# Crystals that contain iodine: calculated minimum direct gap, formation energy and density

We have now completed PBE calculations in VASP 6.6.1 for 9 crystals that contain iodine, and the table below gives the resulting minimum direct gap, formation energy and density for each of them.

```
crystal  structure  minimum direct gap (eV)  formation energy (eV/atom)  density (g/cm³)
Hg2As3I       C2/c                      0.7                     −0.1083             7.31
Mn2BiI       P-6m2                      0.5                      0.1994             6.94
Ag3SI          R32                      0.9                     −0.1191             6.47
Mn2PI         R-3m                      0.8                     −0.2312             5.50
Rb2HfI6      Fm-3m                      2.2                     −1.3402             4.46
K2SnI6      P4/mnc                      0.7                     −0.9695             4.01
Sr2SI2        Ibam                      3.2                     −1.8600             3.75
Mg2PI         P3m1                      2.1                     −0.8163             3.34
Rb3I2Br      P-3m1                      3.7                     −1.6841             3.32
```

In most cases, the crystals whose density is higher are also those whose formation energy is higher. The comparison between Rb2HfI6 and Mg2PI runs the other way. Although the density of Rb2HfI6 is higher, at 4.46 g/cm³ against 3.34 g/cm³, its formation energy is lower, at −1.3402 eV/atom against −0.8163 eV/atom. The formation energy of Mg2PI and of Rb3I2Br differs clearly (−0.8163 eV/atom and −1.6841 eV/atom) even though their density is nearly identical (3.34 g/cm³ and 3.32 g/cm³). The density ranges from 3.32 g/cm³ for Rb3I2Br up to 7.31 g/cm³ for Hg2As3I.